We calculated density of states near the Fermi level and work function for 20 films with (10-10) faces with PBE, using Quantum ESPRESSO. The table gives the results.

```
crystal	crystal structure	film	DOS within 0.2 eV of the Fermi level (states/eV per atom)	work function (eV)
NiPt(10-10)	R-3m	4.7 Å	1.649	5.16
Co(10-10)	P6_3/mmc	6.5 Å	1.114	4.82
Ti2O(10-10)	CdI2 type	12.9 Å	1.048	3.63
AuPt(10-10)	R-3m	4.1 Å	0.943	5.54
TiAl3Ni2(10-10)	P-3m1	9.7 Å	0.725	4.09
Nb2C(10-10)	–	11 Å, Nb at the surface	0.694	3.24
Nb2AlC(10-10)	P6_3/mmc	8.1 Å	0.666	4.15
VWN2(10-10)	P-3m1	7.3 Å	0.665	4.51
MoGe(10-10)	P6/mmm	15.6 Å	0.643	4.24
Pt3Te4Se2(10-10)	–	10 Å, Se at the surface	0.625	5.24
MnTe(10-10)	NiAs type	14.6 Å	0.623	4.67
CuAuSn2(10-10)	–	8 Å, Sn at the surface	0.605	4.20
TiVC2(10-10)	R-3m	5.2 Å	0.596	4.09
Mo5AsP4(10-10)	–	14 Å, As at the surface	0.524	4.60
TiMoN2(10-10)	P-3m1	5.0 Å	0.523	4.30
AuPdSn2(10-10)	–	15 Å, Sn at the surface	0.455	4.24
LiAg(10-10)	NiAs type	12.7 Å	0.361	3.37
Hf3CN2(10-10)	P-3m1	8.4 Å	0.354	3.86
TaSiC2(10-10)	P6_3mc	11.1 Å	0.290	4.02
PdTe2(10-10)	CdI2 type	7.1 Å	0.257	4.80
```

The highest density of states near the Fermi level is found for NiPt(10-10) and the lowest density of states near the Fermi level for PdTe2(10-10), at 1.649 states/eV per atom and 0.257 states/eV per atom. No clear link between the density of states near the Fermi level and the work function appears here. The 3 crystals that contain platinum have a mean density of states near the Fermi level of 1.072 states/eV per atom, the others one of 0.597 states/eV per atom.